**Table of density, formation energy and volume per atom for crystals that contain sulfur**

For 11 crystals that contain sulfur, density, formation energy and volume per atom as calculated with PBE+D3(BJ) using GPAW. Mean atomic mass comes from the formula alone.

```
crystal            mean atomic mass (u)  density (g/cm³)  formation energy (eV/atom)  volume per atom (Å³)
Sn3Se2S4 (C2/m)                   71.37              5.0                      -0.488                 23.59
TaWSe2S2 (P3m1)                   97.81              8.4                      -0.862                 19.27
TiMoSeS3 (P3m1)                   53.16              4.8                      -1.061                 18.27
GaIn3Te2S2 (P3m1)                 91.69              5.2                      -0.422                 29.21
Sn3TeSeS4 (P3m1)                  76.77              5.3                      -0.413                 24.21
ZrHfTeSeS2 (Pm)                   90.07              6.1                      -1.382                 24.69
Ti2CS2 (I4/mmm)                   34.37              3.5                      -0.788                 16.49
VMoS4 (P-3m1)                     45.86              4.5                      -1.007                 16.90
Sb4Te2Se3S (Pm)                  101.12              6.1                      -0.213                 27.42
TaWSn2S8 (P3m1)                   71.56              6.0                      -0.593                 19.88
MoSO (P4/nmm)                     48.00              5.9                      -0.902                 13.45
```

Volume per atom is largest for GaIn3Te2S2 (29.21 Å³) and smallest for MoSO (13.45 Å³). Volume per atom and mean atomic mass tend to rise together in this table.

For Sn3TeSeS4 the volume per atom is larger than for TaWSe2S2 (24.21 Å³, 19.27 Å³), but the mean atomic mass is lower (76.77 u, 97.81 u). 4 crystals contain tellurium. Their mean volume per atom is 26.38 Å³, that of the others 18.26 Å³.